## Computed defect formation energy and maximum shift of a host atom of selected nitrogen vacancies

The following values of the defect formation energy and maximum shift of a host atom refer to 7 nitrogen vacancies and were obtained from PET-OMat-S calculations performed with UPET.

```
crystal,crystal structure,defect,defect formation energy (eV),max. shift of a host atom (Å)
Zr2HfCN2,P3m1,"N vacancy (next to 6 Zr), cell of 23 atoms",3.38,0.06
Zr3CN2,P-3m1,"N vacancy, cell of 23 atoms",3.35,0.06
TaN,P-62m,"N vacancy, cell of 35 atoms",0.57,0.07
GaN,wurtzite,"N vacancy, +4.5% biaxial strain in the (0001) plane, cell of 35 atoms",2.75,0.11
ScAl3Ga2N6,C2/m,"N vacancy (site 2 of 2), cell of 35 atoms",3.23,0.29
Ga2B3N5,Cm,"N vacancy (site 2 of 5), cell of 29 atoms",1.88,0.31
B2PN,Cm,"N vacancy (site 1 of 3), cell of 23 atoms",4.69,0.64
```

Comparing the defect formation energy with the maximum shift of a host atom across the table reveals no evident trend. The defects are neutral, and their energies refer to atoms exchanged with the pure elements.